**Copper interstitials: defect formation energy, maximum atomic spin moment and gap between filled and empty levels**

This table lists the defect formation energy, maximum atomic spin moment and gap between filled and empty levels of 8 copper interstitials. The values were calculated with PBEsol in GPAW.

```
crystal    crystal structure                             defect  defect formation energy (eV)  max. spin moment of an atom (μB)  gap between filled and empty levels (eV)
Mn2BiSbO6                 R3  Cu interstitial, cell of 31 atoms                         2.271                              3.90                                      0.00
CsHF2                 I4/mcm  Cu interstitial, cell of 33 atoms                         3.383                              0.51                                      0.87
Zr2HfTiO8                I-4  Cu interstitial, cell of 25 atoms                         4.336                              0.37                                      0.02
CaF2                fluorite  Cu interstitial, cell of 25 atoms                         5.399                              0.28                                      0.24
SiO2                  C222_1  Cu interstitial, cell of 37 atoms                         3.777                              0.23                                      0.43
AlH6ClO4                C2/c  Cu interstitial, cell of 49 atoms                         3.466                              0.20                                      0.16
CaBr2               P4_2/mnm  Cu interstitial, cell of 25 atoms                         3.176                              0.18                                      0.09
KCuO                  I4/mmm  Cu interstitial, cell of 37 atoms                         2.073                              0.13                                      0.36
```

The defect formation energy does not show a clear connection to the maximum atomic spin moment here. The Cu interstitial in Mn2BiSbO6 has a maximum atomic spin moment of 3.90 μB. This is the largest maximum atomic spin moment in the table. The Cu interstitial in KCuO has the smallest maximum atomic spin moment, at 0.13 μB.

We consider only neutral defects. Each energy assumes that atoms are exchanged with the pure elements.